Calculations with MACE-MPA-0, carried out in MACE 0.3.16, yielded the formation energy, density and mean nearest-neighbour distance of the 19 crystals of two elements shown in the table. The mean atomic mass follows from the composition and is therefore not a calculated result.

```
crystal             formation energy (eV/atom)  density (g/cm³)  mean nearest-neighbour distance (Å)  mean atomic mass (u)
Cr2C (P-31m)                           -0.1247            6.634                               1.9457                    39
TiS (NiAs type)                        -1.4501            4.471                               2.4767                    40
AlNi (P2_13)                           -0.6328            5.796                               2.4133                    43
Si2Ge (P3m1)                            0.0106            3.349                               2.3875                    43
Y2O3 (P-42_1c)                         -3.4965            4.058                               2.1894                    45
Sn3C5 (P-43m)                           1.0595            6.488                               1.8725                    52
FeNi (WC type)                          0.0152            8.337                               2.5236                    57
Cu3As (Cu3Au type)                      0.0435            8.299                               2.6584                    66
CuSe (Cmcm)                            -0.1460            5.840                               2.4024                    71
SiSn (rock salt)                        0.3203            5.486                               2.8112                    73
HfAl2 (P6_3/mmc)                       -0.4468            7.405                               2.7540                    77
LiCd3 (Cu3Au type)                     -0.1706            6.922                               3.0791                    86
Mo3Sn (Pm-3n)                           0.0444           10.155                               2.6273                   102
AlAu (CsCl type)                       -0.2640           11.155                               2.7873                   112
La3Ga (Cu3Au type)                     -0.2722            6.724                               3.4890                   122
CoPt (CsCl type)                        0.0794           15.383                               2.6115                   127
TaRu (CsCl type)                       -0.2815           14.731                               2.7434                   141
RbAu (CsCl type)                       -0.2858            6.427                               3.6189                   141
NbW7 (Im-3m)                           -0.0344           17.609                               2.7645                   172
```

As a rule, crystals whose mean nearest-neighbour distance is larger also have a higher mean atomic mass. The tendency is not followed by SiSn and CoPt. Although the mean nearest-neighbour distance of SiSn is larger (2.8112 Å against 2.6115 Å), its mean atomic mass is lower than that of CoPt (73 u against 127 u).